**Crystals that contain ruthenium: formation energy and mean nearest-neighbour distance**

For 14 crystals that contain ruthenium, we calculated the formation energy and mean nearest-neighbour distance with AM05 as implemented in Quantum ESPRESSO.

\begin{tabular}{lrr}
\hline
crystal & formation energy (eV/atom) & mean nearest-neighbour distance (Å) \\
\hline
Zr2RuN (P6\_3/mmc) & -0.9664 & 2.3868 \\
RuSi (P2\_13) & -0.7432 & 2.3784 \\
NbAlRu2 (Heusler) & -0.6263 & 2.6488 \\
Zr2RuC (P6\_3/mmc) & -0.4790 & 2.4078 \\
TiNbRu2 (P4/mmm) & -0.4712 & 2.6490 \\
RuSi (NiAs type) & -0.4379 & 2.4077 \\
TaNbRu2 (P4/mmm) & -0.2536 & 2.6927 \\
Zr2RuB (P6\_3/mmc) & -0.2059 & 2.4718 \\
VRuSb (half-Heusler) & -0.1758 & 2.5834 \\
NbRuN2 (P-6m2) & -0.1198 & 2.1647 \\
RuSi (rock salt) & -0.0044 & 2.4137 \\
NbRuMo2 (P4/mmm) & 0.0568 & 2.7093 \\
AlRu3 (Pm-3n) & 0.0902 & 2.4612 \\
RuSi (zinc blende) & 0.3939 & 2.2762 \\
\hline
\end{tabular}

The data give no clear sign that the formation energy depends on the mean nearest-neighbour distance. For the 3 crystals that contain zirconium, the mean formation energy is -0.5504 eV/atom. The remaining crystals average -0.2083 eV/atom.